Calculated volume per atom and density: crystals of two elements

Here 15 crystals of two elements are listed with volume per atom and density. These values were calculated in VASP 6.6.1 with PBEsol. Mean atomic masses come from the chemical formula alone.

| crystal | volume per atom (Å³) | density (g/cm³) | mean atomic mass (u) |
|---|---|---|---|
| Si4Sn (Cm) | 22.6 | 3.4 | 46.21 |
| LaSi2 (P6/mmm) | 20.9 | 5.2 | 65.03 |
| PbBr2 (rutile) | 37.4 | 5.4 | 122.34 |
| CuSe (Cmcm) | 19.1 | 6.2 | 71.26 |
| Al4Ni15 (P4/mmm) | 11.1 | 7.8 | 52.02 |
| Zn9Cd (Amm2) | 14.8 | 7.9 | 70.08 |
| NiCu5 (P-3m1) | 11.1 | 9.3 | 62.74 |
| Ni3Sn (Fm-3m) | 12.5 | 9.8 | 73.70 |
| CdAg (P4/mmm) | 18.1 | 10.1 | 110.14 |
| CuAg (CsCl type) | 14.0 | 10.1 | 85.71 |
| Ag4Mo (I4/m) | 16.5 | 10.6 | 105.49 |
| Tl3Ag (Fm-3m) | 25.4 | 11.8 | 180.25 |
| Hf3O (P6_322) | 16.6 | 13.8 | 137.87 |
| TaW5 (Cmmm) | 16.0 | 19.1 | 183.36 |
| Re3W (Pmma) | 15.0 | 20.6 | 185.62 |

The density is highest for Re3W (20.6 g/cm³). It is lowest for Si4Sn (3.4 g/cm³). Crystals with a higher density mostly have a higher mean atomic mass as well. The rule has exceptions. Compare NiCu5 with PbBr2. The density of NiCu5 is higher: 9.3 g/cm³ against 5.4 g/cm³. The mean atomic mass of NiCu5 is lower: 62.74 u against 122.34 u. Each atom of PbBr2 occupies 37.4 Å³. Each atom of NiCu5 occupies 11.1 Å³. This is why PbBr2 is less dense, even with heavier atoms. Density is the mean atomic mass divided by the volume per atom. Al4Ni15 and LaSi2 likewise run against the tendency. The density of Al4Ni15, 7.8 g/cm³, is higher than that of LaSi2, 5.2 g/cm³. The mean atomic mass of Al4Ni15, 52.02 u, is still lower than that of LaSi2, 65.03 u. The volume per atom of LaSi2 is 20.9 Å³. That of Al4Ni15 is 11.1 Å³. This difference outweighs the heavier atoms of LaSi2. As a result, LaSi2 is the less dense crystal.